We collect here the gap between filled and empty levels and maximum atomic spin moment of 9 tellurium vacancies in crystals that contain tellurium. Each value was computed with PBEsol using VASP.

\begin{tabular}{lrrrr}
\hline
crystal & crystal structure & defect & gap between filled and empty levels (eV) & max. spin moment of an atom (μB) \\
\hline
TeSO6 & R-3 & Te vacancy, cell of 31 atoms & 0.00 & 0.53 \\
BaSrMgTeO6 & F-43m & Te vacancy, cell of 39 atoms & 0.00 & 0.68 \\
Be4TeO7 & F-43m & Te vacancy, cell of 47 atoms & 0.07 & 0.69 \\
ZnCoTe2 & P-4m2 & Te vacancy, +3\% biaxial strain in the (001) plane, cell of 31 atoms & 0.00 & 1.62 \\
MnBi2Te4 & – & Te vacancy (next to 3 Bi), sheet, cell of 27 atoms & 0.11 & 4.15 \\
MnCd4Te5 & I-4 & Te vacancy (next to 4 Cd), cell of 29 atoms & 0.78 & 4.18 \\
MnCdTe2 & Cm & Te vacancy (next to 1 Cd and 3 Mn), cell of 31 atoms & 0.77 & 4.21 \\
MnZnTe2 & R3m & Te vacancy (next to 3 Mn and 1 Zn), cell of 27 atoms & 0.30 & 4.31 \\
MgMnTe2 & P3m1 & Te vacancy (site 6 of 6), cell of 35 atoms & 0.15 & 4.35 \\
\hline
\end{tabular}

Where the maximum atomic spin moment is larger, the gap between filled and empty levels is usually larger as well. The trend does not hold for the Te vacancy in MgMnTe2 relative to the Te vacancy in MnCd4Te5. The maximum atomic spin moment is larger for the Te vacancy in MgMnTe2 (4.35 μB) than for the Te vacancy in MnCd4Te5 (4.18 μB). The gap between filled and empty levels of the Te vacancy in MgMnTe2 (0.15 eV) is nonetheless smaller than that of the Te vacancy in MnCd4Te5 (0.78 eV). The Te vacancy in MgMnTe2 shows the largest maximum atomic spin moment in the table, with 4.35 μB. The Te vacancy in TeSO6 lies at the other end, with 0.53 μB.